## Calculated Poisson's ratio, Debye temperature and density of crystals of space group Pmma

For 11 crystals of space group Pmma, the Poisson's ratio, Debye temperature and density given below were calculated with PET-MAD-S 1.6 using UPET 0.3.1.

```
crystal   Poisson's ratio  elastic Debye temperature (K)  density (g/cm³)
Cu3AuSn4             0.35                         215.88              9.0
GeSn                 0.28                         231.51              5.5
Pt2SiGe              0.38                         236.30             13.2
TaNbPd2              0.39                         253.96             12.3
MgHfZn4              0.26                         323.80              8.0
ZrTaV4               0.34                         325.30              8.4
NbWPC                0.34                         399.72             10.0
SiGe                 0.24                         416.65              3.9
HfWO5                0.31                         464.26              8.4
TiNbSi4              0.23                         596.66              4.9
VWB4                 0.23                         691.18              9.3
```

Where the Poisson's ratio is higher, the Debye temperature is usually lower. One departure from the trend concerns ZrTaV4 and GeSn. The Poisson's ratio is 0.34 for ZrTaV4 and 0.28 for GeSn, while the Debye temperature is 325.30 K and 231.51 K respectively, so the Debye temperature of ZrTaV4 is higher. Among the crystals listed, VWB4 has the highest Debye temperature, at 691.18 K, and Cu3AuSn4 the lowest Debye temperature, at 215.88 K.